Lattice parameter a, transverse speed of sound and minimum direct gap of crystals of space group P-43m

Here you find 7 crystals of space group P-43m, each with its lattice parameter a, transverse speed of sound and minimum direct gap. These numbers come from AM05 calculations run in SIESTA.

```
crystal   a (Å)  transverse speed of sound (km/s)  minimum direct gap (eV)
GaB3P4     4.79                               5.7                      0.3
AlB3P4     4.81                               6.1                      0.9
NbCu3S4    5.47                               2.5                      2.1
NbCu3Se4   5.66                               2.0                      1.9
GaIn3P4    5.80                               2.8                      0.9
NbCu3Te4   5.94                               1.9                      1.4
ZnCd3Se4   5.97                               1.8                      0.8
```

Looking at the transverse speed of sound column, the values range from 1.8 km/s for ZnCd3Se4 up to 6.1 km/s for AlB3P4. In most cases, the crystal with the higher transverse speed of sound has the smaller lattice parameter a. This does not hold for AlB3P4 and GaB3P4. The transverse speed of sound of AlB3P4 is higher (6.1 km/s against 5.7 km/s), but its lattice parameter a of 4.81 Å is larger than the 4.79 Å of GaB3P4. If you take only the 3 crystals that contain phosphorus, the mean transverse speed of sound is 4.9 km/s, compared with 2.0 km/s for the rest.